The table below lists 12 crystals that contain lead. For each crystal it gives the elastic constant C12 and mean nearest-neighbour distance. All values were calculated with SevenNet-0 in SevenNet 0.13.0.

```
crystal	C12 (GPa)	mean nearest-neighbour distance (Å)
Si5Sn2Pb (P-42m)	49	2.4993
Na5Pb2O6 (P-31m)	59	2.1883
PtPb2 (P31m)	35	2.8644
NiCu2PbS4 (I-4)	60	2.2979
Li2Ta2PbO7 (I4/mmm)	96	2.0585
BaHfSnPbO6 (P4/mmm)	89	2.2491
SnPb3Te4 (P4/mmm)	41	3.2435
SrGe2PbO6 (P4/mmm)	108	2.0963
KPbAs (P4_2/mmc)	21	2.9860
ZnPb2Te3 (P-3m1)	50	3.1034
Sr2HfPbO6 (P4/mmm)	107	2.2537
SrPbF4 (R-3m)	44	2.5431
```

The mean nearest-neighbour distance is largest for SnPb3Te4. Its value is 3.2435 Å. The mean nearest-neighbour distance is smallest for Li2Ta2PbO7. Its value is 2.0585 Å. Now compare the elastic constant C12 with the mean nearest-neighbour distance. Crystals with a higher elastic constant C12 mostly have a smaller mean nearest-neighbour distance. This is a tendency, not a strict rule. Here is one exception. The elastic constant C12 of SnPb3Te4 is 41 GPa, and that of KPbAs is 21 GPa. So SnPb3Te4 has the higher elastic constant C12. But the mean nearest-neighbour distance of SnPb3Te4 is larger: 3.2435 Å, compared with 2.9860 Å for KPbAs. Likewise, ZnPb2Te3 and PtPb2 do not fit the tendency. The elastic constant C12 of ZnPb2Te3, 50 GPa, is higher than the 35 GPa of PtPb2. Even so, ZnPb2Te3 has the larger mean nearest-neighbour distance. Its value is 3.1034 Å, while PtPb2 has 2.8644 Å.